The table below lists the maximum zone-centre phonon frequency without LO shift, longitudinal speed of sound and Poisson's ratio of 15 crystals of two elements, as calculated with PET-OMAD-S in UPET 0.3.1. Unlike the other columns, the mean atomic mass is obtained from the formula alone and was not calculated.

| crystal | mean atomic mass (u) | max. phonon at Γ, no LO shift (cm⁻¹) | longitudinal speed of sound (km/s) | Poisson's ratio |
|---|---|---|---|---|
| TiN (zinc blende) | 31 | 555.21 | 8.3 | 0.3428 |
| MoSi2 (I4/mmm) | 51 | 411.46 | 8.1 | 0.1872 |
| ZrO2 (fluorite) | 41 | 561.32 | 7.9 | 0.3001 |
| NbC (WC type) | 52 | 471.37 | 7.3 | 0.3128 |
| NiMo3 (Cu3Au type) | 87 | 243.19 | 5.7 | 0.3894 |
| CuRu (R-3m) | 82 | 258.33 | 5.5 | 0.3388 |
| RuAs4 (P-1) | 80 | 293.72 | 5.4 | 0.2367 |
| TaAl3 (P4/mmm) | 65 | 324.46 | 4.8 | 0.3511 |
| Cu6Ag (C2/m) | 70 | 230.54 | 4.6 | 0.3639 |
| HfS2 (P2_1/c) | 81 | 390.81 | 4.3 | 0.2385 |
| BaO (NiAs type) | 77 | 416.02 | 4.1 | 0.3256 |
| YNb (WC type) | 91 | 156.57 | 3.9 | 0.4237 |
| Ta2Nb (CdI2 type) | 152 | 161.42 | 3.8 | 0.4140 |
| CdTe (zinc blende) | 120 | 143.53 | 3.2 | 0.3502 |
| Ge5Pb3 (Pm) | 123 | 250.51 | 2.9 | 0.3619 |

On the whole, a higher maximum zone-centre phonon frequency without LO shift is accompanied by a lower mean atomic mass, though some exceptions occur. If CuRu is compared with Cu6Ag, the tendency is seen to be reversed. The maximum zone-centre phonon frequency without LO shift of CuRu (258.33 cm⁻¹) is higher than that of Cu6Ag (230.54 cm⁻¹), whereas its mean atomic mass (82 u) is higher than that of Cu6Ag (70 u). The maximum zone-centre phonon frequency without LO shift ranges from 143.53 cm⁻¹ for CdTe to 561.32 cm⁻¹ for ZrO2.